Maximum shift of a host atom and maximum gap near the Fermi level of copper interstitials

The table below gives the maximum shift of a host atom and maximum gap near the Fermi level of 12 copper interstitials, calculated with PBEsol in Quantum ESPRESSO.

| crystal | crystal structure | defect | max. shift of a host atom (Å) | max. gap near the Fermi level (eV) |
|---|---|---|---|---|
| LiNbF6 | R-3 | Cu interstitial, −2% biaxial strain in the (0001) plane, cell of 33 atoms | 0.37 | 1.361 |
| Sr6GaN5 | P6_3/mcm | Cu interstitial, cell of 25 atoms | 0.07 | 0.867 |
| CdTe | wurtzite | Cu interstitial, cell of 37 atoms | 0.08 | 0.538 |
| ZrCdN2 | R-3m | Cu interstitial, cell of 29 atoms | 0.48 | 1.651 |
| KH | rock salt | Cu interstitial, cell of 33 atoms | 0.73 | 2.071 |
| RbH | rock salt | Cu interstitial, cell of 33 atoms | 0.88 | 1.725 |
| CsHF2 | I4/mcm | Cu interstitial, cell of 33 atoms | 1.40 | 2.298 |
| WO3 | P4/ncc | Cu interstitial, cell of 33 atoms | 0.33 | 0.263 |
| MgSe | rock salt | Cu interstitial, cell of 33 atoms | 0.25 | 1.728 |
| AgBr | rock salt | Cu interstitial, cell of 33 atoms | 0.21 | 0.295 |
| Zn2SeS | P-4m2 | Cu interstitial, cell of 33 atoms | 0.12 | 1.321 |
| NbFeSb | half-Heusler | Cu interstitial, cell of 25 atoms | 0.07 | 0.363 |

The maximum gap near the Fermi level ranges from 0.263 eV for the Cu interstitial in WO3 up to 2.298 eV for the Cu interstitial in CsHF2. As a rule, though not without exceptions, the crystals with a larger maximum shift of a host atom are also those with a larger maximum gap near the Fermi level. The Cu interstitial in WO3 and the Cu interstitial in Sr6GaN5 illustrate an exception: the maximum shift of a host atom of the Cu interstitial in WO3 (0.33 Å) is larger than that of the Cu interstitial in Sr6GaN5 (0.07 Å), but the maximum gap near the Fermi level of the Cu interstitial in WO3 (0.263 eV) is smaller than that of the Cu interstitial in Sr6GaN5 (0.867 eV). Another exception is found in the Cu interstitial in LiNbF6 and the Cu interstitial in MgSe. Although the Cu interstitial in LiNbF6 has the larger maximum shift of a host atom, at 0.37 Å compared with 0.25 Å, its maximum gap near the Fermi level is smaller, being 1.361 eV against 1.728 eV for the Cu interstitial in MgSe. The 3 crystals that contain hydrogen have a mean maximum gap near the Fermi level of 2.031 eV, against 0.932 eV for the rest.